Calculated gap between filled and empty levels and maximum atomic spin moment of point defects in crystals that contain aluminium

Here are the gap between filled and empty levels and maximum atomic spin moment of 7 point defects in crystals that contain aluminium, as obtained from HSE06+D3(BJ) calculations with VASP 6.6.1. All geometries come from an earlier relaxation with r2SCAN.

\begin{tabular}{lrrrr}
\hline
crystal & crystal structure & defect & gap between filled and empty levels (eV) & max. spin moment of an atom (μB) \\
\hline
AlGa3S6 & R3 & Pb-doped, cell of 30 atoms & 0.100 & 0.169 \\
AlGa3In2As6 & Cm & Al-on-As antisite (site 6 of 6), cell of 24 atoms & 0.000 & 0.000 \\
GaAlN2 & P3m1 & Ga vacancy (site 2 of 2), cell of 31 atoms & 0.523 & 0.512 \\
AlIn2SbP2 & I-4m2 & Pb-doped, cell of 30 atoms & 0.138 & 0.077 \\
AlGa2P3 & Imm2 & Ga vacancy, cell of 29 atoms & 0.463 & 0.292 \\
Al2AsP & R3m & Al vacancy (next to 1 As and 3 P), cell of 27 atoms & 0.677 & 0.307 \\
Al2Se3 & R3 & As-doped, cell of 40 atoms & 0.250 & 0.091 \\
\hline
\end{tabular}

The Al-on-As antisite in AlGa3In2As6 sits at the low end with a maximum atomic spin moment of 0.000 μB, and the Ga vacancy in GaAlN2 at the high end with 0.512 μB. There is a tendency for the maximum atomic spin moment to be larger where the gap between filled and empty levels is larger. Pb-doped AlIn2SbP2 has a larger gap between filled and empty levels than Pb-doped AlGa3S6 (0.138 eV vs. 0.100 eV), yet the maximum atomic spin moment of Pb-doped AlIn2SbP2 is smaller: 0.077 μB vs. 0.169 μB.